Below are 19 crystals that contain hafnium with their density and mean nearest-neighbour distance. The values come from PET-OMAD-S calculations run in UPET 0.3.1. No calculation lies behind the mean atomic mass. It follows directly from the formula.

| crystal | density (g/cm³) | mean atomic mass (u) | mean nearest-neighbour distance (Å) |
|---|---|---|---|
| Ba2HfTe4 (I4/mmm) | 6.151 | 137.7 | 2.961 |
| HfNb2 (P-3m1) | 10.804 | 121.4 | 2.837 |
| HfWN2 (Cm) | 14.948 | 97.6 | 2.187 |
| HfTa7N8 (Cmmm) | 15.311 | 97.3 | 2.174 |
| Hf4Co7Ge6 (Im-3m) | 11.168 | 91.9 | 2.480 |
| ZrHf3N4 (C2/m) | 12.355 | 85.3 | 2.240 |
| Zr2Hf5N7 (C2/m) | 12.111 | 83.8 | 2.234 |
| HfTa2SiC4 (P3m1) | 9.504 | 77.1 | 2.005 |
| HfTiTaN3 (P3m1) | 11.969 | 74.9 | 2.167 |
| HfWO4 (Pmn2_1) | 10.002 | 71.1 | 2.006 |
| HfB2 (P6/mmm) | 11.352 | 66.7 | 2.037 |
| HfTiN2 (P4/nmm) | 10.070 | 63.6 | 2.099 |
| Hf2Ti2CN3 (Pmm2) | 9.939 | 63.3 | 2.161 |
| HfWO5 (Amm2) | 7.484 | 63.2 | 1.908 |
| HfTiC2 (I4_1/amd) | 9.325 | 62.6 | 2.193 |
| MgHf2ZnO6 (R3) | 7.923 | 54.3 | 2.025 |
| ZrHf2Si2GeN8 (C2) | 6.870 | 49.2 | 1.809 |
| HfSi2GeO8 (Pmmm) | 6.336 | 36.3 | 1.844 |
| HfSi5C6 (P3m1) | 4.821 | 32.6 | 1.909 |

Crystals with a larger mean nearest-neighbour distance tend to have a higher mean atomic mass as well. HfTiC2 and HfTa2SiC4 go against this. Although HfTiC2 has the larger mean nearest-neighbour distance of the two (2.193 Å and 2.005 Å), its mean atomic mass of 62.6 u is lower than the 77.1 u of HfTa2SiC4. Among these crystals, Ba2HfTe4 has the largest mean nearest-neighbour distance (2.961 Å) and ZrHf2Si2GeN8 the smallest mean nearest-neighbour distance (1.809 Å).